For each of 12 films with (100) faces that contain selenium, the table shows the minimum direct gap and electron affinity. These are calculated values (HSE06@PBE, GPAW). All structures had been relaxed with PBEsol before these calculations.

| crystal | crystal structure | film | minimum direct gap (eV) | electron affinity (eV) |
|---|---|---|---|---|
| Ag2Se(100) | Cmcm | 6.9 Å | 2.09 | 3.898 |
| NaLiAl2Se4(100) | C222_1 | 9.1 Å | 2.12 | 3.242 |
| Zn5Te4Se(100) | I-4 | 14.2 Å | 2.06 | 3.699 |
| ZnTl2GeSe4(100) | I-42m | 4.0 Å | 1.45 | 4.504 |
| Zn2HgTe2Se(100) | Imm2 | 6.4 Å | 2.03 | 3.642 |
| Ga2SeS(100) | Pmn2_1 | 7.5 Å | 2.14 | 4.184 |
| CsRbSe(100) | P4/nmm | 8.6 Å | 2.34 | 1.605 |
| Pb2SeS(100) | P4/nmm | 6.4 Å | 1.44 | 3.825 |
| Cd3Te2Se(100) | Imm2 | 9.0 Å | 2.16 | 3.685 |
| Zn6Te5Se(100) | C2 | 6.4 Å | 2.31 | 3.516 |
| Zn2CdSeS2(100) | Imm2 | 7.9 Å | 2.90 | 3.633 |
| Hf5Se2O8(100) | – | 12 Å, Se at the surface | 1.39 | 4.398 |

- On the whole, the minimum direct gap drops as the electron affinity rises, though not in every case.
- Ga2SeS(100) and Zn2HgTe2Se(100) run the other way. The electron affinity of Ga2SeS(100), at 4.184 eV, is larger than the 3.642 eV of Zn2HgTe2Se(100), yet the minimum direct gap of Ga2SeS(100) is larger, at 2.14 eV against 2.03 eV.
- Of all entries, Zn2CdSeS2(100) has the largest minimum direct gap (2.90 eV) and Hf5Se2O8(100) the smallest minimum direct gap (1.39 eV).